# Results for net spin moments per atom of crystals that contain manganese

Below, 15 crystals that contain manganese are listed together with their net spin moments per atom, which were obtained from r2SCAN calculations in VASP. The structures used here had been relaxed beforehand with PBE+U. The mean atomic mass in the table is not a result of the calculations but follows from the formula.

| crystal | structure | net moment per atom (μB) | mean atomic mass (u) |
|---|---|---|---|
| CsMgMnF6 | Imma | 0.00 | 36.24 |
| RbMn2F5 | Imma | 0.00 | 36.29 |
| KMnGaF6 | Imma | 0.00 | 30.86 |
| ScNbMn2O6 | R3 | 0.00 | 34.37 |
| Mn4ZnNiO8 | C2/m | 0.14 | 33.70 |
| Mn2Fe2PbO8 | P2_1/c | 0.15 | 42.83 |
| MnCu5O4 | Aea2 | 0.40 | 43.67 |
| YMnTlO4 | P4/nmm | 0.43 | 58.89 |
| LiMnIrO4 | Imma | 0.43 | 45.44 |
| Rb2MnGe2O6 | C222_1 | 0.45 | 42.47 |
| La2Mn3Ag2O10 | I4/mmm | 0.53 | 48.14 |
| VMn2Pb2O8 | P2_1/m | 0.54 | 54.09 |
| V2MnNi2O8 | Cmce | 0.69 | 30.94 |
| Mn4Zn3O6F6 | I-43m | 0.84 | 32.94 |
| Mn2CrCu3O6 | C2/m | 0.92 | 37.38 |

A mean net spin moment per atom of 0.46 μB is found for the 12 crystals that contain oxygen, compared with 0.00 μB for the rest. The values show no evident connection between the net spin moment per atom and the mean atomic mass.